### Computed formation energy, effective hole mass and volume per atom of selected crystals that contain strontium

The table below lists the formation energy, effective hole mass and volume per atom of 9 crystals that contain strontium, all calculated with r2SCAN+rVV10 in VASP.

\begin{tabular}{lrrrr}
\hline
crystal & structure & formation energy (eV/atom) & hole mass (mₑ) & volume per atom (Å³) \\
\hline
SrMgTe2 & P4/mmm & -1.37 & 0.285 & 32.352 \\
SrMgSe2 & P4/mmm & -1.75 & 0.368 & 26.097 \\
SrPbO2 & Pmc2\_1 & -2.17 & 0.394 & 17.518 \\
Sr3PbO4 & I4mm & -2.43 & 0.432 & 16.994 \\
SrMgS2 & P4/mmm & -1.92 & 0.483 & 23.052 \\
SrSnS3 & P6\_3mc & -1.17 & 0.647 & 25.363 \\
SrMgO2 & P4/mmm & -2.67 & 1.053 & 13.904 \\
SrHfO3 & P4/mbm & -3.80 & 1.220 & 13.529 \\
SrSnO3 & P6\_3mc & -2.28 & 1.875 & 16.006 \\
\hline
\end{tabular}

The effective hole mass is largest for SrSnO3, at 1.875 mₑ, and smallest for SrMgTe2, at 0.285 mₑ. The data suggest that the effective hole mass tends to decrease as the volume per atom increases, even if not every crystal follows this. SrSnS3 goes against this. Its volume per atom is larger than that of SrPbO2 (25.363 Å³ against 17.518 Å³), yet its effective hole mass is larger (0.647 mₑ against 0.394 mₑ). If the table is split into the 5 crystals that contain oxygen and the remainder, the mean effective hole mass is 0.995 mₑ for the first group and 0.446 mₑ for the second.